**A comparison of band gaps among crystals that contain selenium**

The table below lists the band gaps of 12 crystals that contain selenium, calculated with revPBE in SIESTA. All calculations start from structures previously relaxed with PBEsol. Mean atomic masses were not computed in this study but derived from the formulas.

| crystal | mean atomic mass (u) | band gap (eV) |
|---|---|---|
| NaY3TeSeS3 (P-6) | 66 | 1.53 |
| GaInTl2Se4 (P2/m) | 114 | 0.00 |
| Pb2TeSe (P4/nmm) | 155 | 0.46 |
| ZrHf3Se8 (Pmm2) | 105 | 0.28 |
| Sn2Sb2Se5 (Cm) | 97 | 0.00 |
| InSn4Sb3Se10 (Pm) | 97 | 0.00 |
| In3Ag5Se4 (Cm) | 100 | 0.00 |
| Pb2SeS (P4/nmm) | 131 | 0.39 |
| Mg6Te5Se (P-3m1) | 72 | 0.55 |
| WSe3 (P6/mmm) | 105 | 0.00 |
| Pb4TeSe3 (C2/m) | 149 | 0.51 |
| Pb4TeSe2S (P2_1/m) | 143 | 0.47 |

The 5 crystals that contain tellurium have a mean band gap of 0.70 eV, compared with 0.10 eV for the rest. Knowing the band gap of a crystal in this set tells us little about its mean atomic mass. It is worth remembering that revPBE usually gives band gaps smaller than those measured.